### Films with (0001) faces that contain nitrogen: calculated ionisation energy, electron affinity and band gap

The table below lists the ionisation energy, electron affinity and band gap of 6 films with (0001) faces that contain nitrogen, calculated with r2SCAN in VASP. The crystal structures were relaxed beforehand with PBE.

```json
[
  {"crystal": "Ge3N4(0001)", "crystal structure": "P6_3/m", "film": "4.7 Å", "ionisation energy (eV)": 6.33, "electron affinity (eV)": 5.717, "band gap (eV)": 0.616},
  {"crystal": "Si3N4(0001)", "crystal structure": "P6_3/m", "film": "4.4 Å", "ionisation energy (eV)": 6.03, "electron affinity (eV)": 4.459, "band gap (eV)": 1.574},
  {"crystal": "Ge15P2N18(0001)", "crystal structure": "–", "film": "8 Å, P at the surface", "ionisation energy (eV)": 6.00, "electron affinity (eV)": 4.732, "band gap (eV)": 1.266},
  {"crystal": "Sn3N4(0001)", "crystal structure": "P6_3/m", "film": "8.7 Å", "ionisation energy (eV)": 5.87, "electron affinity (eV)": 5.729, "band gap (eV)": 0.145},
  {"crystal": "Ge15As2N18(0001)", "crystal structure": "–", "film": "8 Å, As at the surface", "ionisation energy (eV)": 5.79, "electron affinity (eV)": 4.604, "band gap (eV)": 1.186},
  {"crystal": "Ge15Sb2N18(0001)", "crystal structure": "–", "film": "8 Å, Sb at the surface", "ionisation energy (eV)": 5.35, "electron affinity (eV)": 4.468, "band gap (eV)": 0.882}
]
```

- The band gap and the electron affinity broadly move in opposite directions: crystals with a larger band gap mostly show a smaller electron affinity.
- Compare Ge15P2N18(0001) with Ge15Sb2N18(0001): the former has the larger band gap, at 1.266 eV against 0.882 eV, but its electron affinity of 4.732 eV is larger than the 4.468 eV of Ge15Sb2N18(0001).
- At 1.574 eV, the band gap of Si3N4(0001) is the largest in the set. At the other end, Sn3N4(0001) has a band gap of 0.145 eV.